The following table covers 8 crystals of space group Pm-3m that contain nitrogen. It shows their calculated density, minimum direct gap and lattice parameter a, obtained with PBE in GPAW. Keep in mind that the mean atomic mass is fixed by the formula. It is not an outcome of the calculations.

```
crystal  mean atomic mass (u)  density (g/cm³)  minimum direct gap (eV)  a (Å)
Sr3BiN                  97.17            5.552                     0.32  5.257
Sr3SbN                  79.73            4.669                     0.32  5.214
Ca3BiN                  68.64            4.789                     0.43  4.919
Ca3SbN                  51.20            3.674                     0.46  4.874
Ca3NF3                  27.32            2.850                     2.16  4.812
YAl3N4                  28.23            4.449                     1.40  4.385
Mg3NF3                  20.56            3.126                     3.67  4.244
Be3NF3                  14.01            3.273                     6.51  3.678
```

Sorting the rows by lattice parameter a reveals a pattern. Crystals whose lattice parameter a is larger tend to have a mean atomic mass that is higher, though not in every case. Not every pair fits. Compare Ca3NF3 (lattice parameter a 4.812 Å, mean atomic mass 27.32 u) with YAl3N4 (lattice parameter a 4.385 Å, mean atomic mass 28.23 u). The lattice parameter a is larger for Ca3NF3, and yet the mean atomic mass is lower.

Of the crystals in the table, 3 contain fluorine. These have a mean lattice parameter a of 4.245 Å. The other crystals have a mean of 4.930 Å. Of all the crystals here, Sr3BiN has the largest lattice parameter a, with 5.257 Å. The smallest lattice parameter a is found for Be3NF3, with 3.678 Å.